The density, lattice parameter a and formation energy of 8 crystals of space group P4/mmm that contain arsenic were computed at the SevenNet-0 level with SevenNet. The table below collects the results. Some of these crystals exist only on paper, and calculations of this kind did not establish whether all of them can be made.

| crystal | density (g/cm³) | a (Å) | formation energy (eV/atom) |
|---|---|---|---|
| Ba2TaAsO6 | 7.19 | 4.1313 | -2.4803 |
| Ca2MgAsN | 3.28 | 4.8134 | -1.0074 |
| LuPb2AsO6 | 9.17 | 4.1788 | -1.6509 |
| LuPb2AsS6 | 5.80 | 5.0350 | -0.4412 |
| La2AsN | 6.22 | 4.1028 | -1.1557 |
| GaInAs2 | 6.05 | 3.5761 | 0.0953 |
| ScAl2GaAs4 | 4.98 | 3.7899 | -0.4703 |
| LuPb2AsSe6 | 6.68 | 5.2432 | -0.3978 |

The calculated lattice parameter a was largest for LuPb2AsSe6 (5.2432 Å) and smallest for GaInAs2 (3.5761 Å). In these results, lattice parameter a and density did not appear to be related in any clear way. For LuPb2AsO6 4.1788 Å, LuPb2AsS6 5.0350 Å, LuPb2AsSe6 5.2432 Å, in which one element moved down its group, the lattice parameter a went up at every step. The mean lattice parameter a was 4.8190 Å for the 3 crystals that contain lead, and 4.0827 Å for the rest.